### Crystals of space group P-6m2: density and volume per atom

Values of density and volume per atom for 8 crystals of space group P-6m2 are given below. They were computed with the unnamed code using r2SCAN+D3(BJ)-ATM. Mean atomic mass is derived from the formula, not from the calculations.

| crystal | density (g/cm³) | volume per atom (Å³) | mean atomic mass (u) |
|---|---|---|---|
| Nb4CN3 | 8.04 | 10.989 | 53.2 |
| NbWO4 | 7.92 | 11.911 | 56.8 |
| AlCu2Ag | 6.87 | 15.830 | 65.5 |
| MoSeS | 5.91 | 19.396 | 69.0 |
| ReMo3S8 | 5.59 | 18.091 | 60.9 |
| GaInTe2 | 5.46 | 33.405 | 109.9 |
| InSe | 5.41 | 29.746 | 96.9 |
| Na2LiCuSe2 | 3.93 | 19.345 | 45.7 |

Among the crystals listed, volume per atom is largest for GaInTe2 and smallest for Nb4CN3, with 33.405 Å³ and 10.989 Å³ respectively. The data show a general tendency for volume per atom to fall as density rises. GaInTe2 and Na2LiCuSe2 do not follow this tendency. The density of GaInTe2 is higher (5.46 g/cm³ vs. 3.93 g/cm³), yet its volume per atom is larger than that of Na2LiCuSe2 (33.405 Å³ vs. 19.345 Å³). Although GaInTe2 has the larger volume per atom, its mean atomic mass of 109.9 u, compared with 45.7 u for Na2LiCuSe2, makes it the denser of the two.